**Maximum atomic orbital moment, net spin moment per atom and density of states near the Fermi level of crystals of two elements**

We calculated the maximum atomic orbital moment, net spin moment per atom and density of states near the Fermi level of 13 crystals of two elements with r2SCAN+SOC. The calculations were run in VASP. The results are in the table. The relaxation of the structures was done beforehand, with r2SCAN.

```json
[
  {"crystal": "InNi3 (P6_3/mmc)", "max. orbital moment of an atom (μB)": 0.02, "net moment per atom (μB)": 0.206, "DOS within 0.2 eV of the Fermi level (states/eV per atom)": 0.8},
  {"crystal": "TiN (WC type)", "max. orbital moment of an atom (μB)": 0.01, "net moment per atom (μB)": 0.363, "DOS within 0.2 eV of the Fermi level (states/eV per atom)": 0.5},
  {"crystal": "CoSi (CsCl type)", "max. orbital moment of an atom (μB)": 0.02, "net moment per atom (μB)": 0.458, "DOS within 0.2 eV of the Fermi level (states/eV per atom)": 0.5},
  {"crystal": "NiO (CsCl type)", "max. orbital moment of an atom (μB)": 0.11, "net moment per atom (μB)": 0.998, "DOS within 0.2 eV of the Fermi level (states/eV per atom)": 1.0},
  {"crystal": "CoW (CsCl type)", "max. orbital moment of an atom (μB)": 0.11, "net moment per atom (μB)": 1.155, "DOS within 0.2 eV of the Fermi level (states/eV per atom)": 0.7},
  {"crystal": "InFe (P6/mmm)", "max. orbital moment of an atom (μB)": 0.06, "net moment per atom (μB)": 1.205, "DOS within 0.2 eV of the Fermi level (states/eV per atom)": 0.6},
  {"crystal": "CoNi (CsCl type)", "max. orbital moment of an atom (μB)": 0.08, "net moment per atom (μB)": 1.312, "DOS within 0.2 eV of the Fermi level (states/eV per atom)": 1.1},
  {"crystal": "FeSb (P6/mmm)", "max. orbital moment of an atom (μB)": 0.07, "net moment per atom (μB)": 1.345, "DOS within 0.2 eV of the Fermi level (states/eV per atom)": 0.6},
  {"crystal": "FeTe (NiAs type)", "max. orbital moment of an atom (μB)": 0.05, "net moment per atom (μB)": 1.397, "DOS within 0.2 eV of the Fermi level (states/eV per atom)": 0.9},
  {"crystal": "FeNi (P4/mmm)", "max. orbital moment of an atom (μB)": 0.05, "net moment per atom (μB)": 1.769, "DOS within 0.2 eV of the Fermi level (states/eV per atom)": 0.6},
  {"crystal": "FeS (rock salt)", "max. orbital moment of an atom (μB)": 0.08, "net moment per atom (μB)": 1.998, "DOS within 0.2 eV of the Fermi level (states/eV per atom)": 1.1},
  {"crystal": "FeCo (CsCl type)", "max. orbital moment of an atom (μB)": 0.06, "net moment per atom (μB)": 2.405, "DOS within 0.2 eV of the Fermi level (states/eV per atom)": 0.4},
  {"crystal": "MnO (wurtzite)", "max. orbital moment of an atom (μB)": 0.00, "net moment per atom (μB)": 2.500, "DOS within 0.2 eV of the Fermi level (states/eV per atom)": 0.0}
]
```

There is a trend in the table. Crystals with a higher density of states near the Fermi level tend to have a larger maximum atomic orbital moment. InNi3 and FeCo go against this trend. The density of states near the Fermi level of InNi3 is higher (0.8 states/eV per atom against 0.4 states/eV per atom). But its maximum atomic orbital moment is smaller (0.02 μB against 0.06 μB).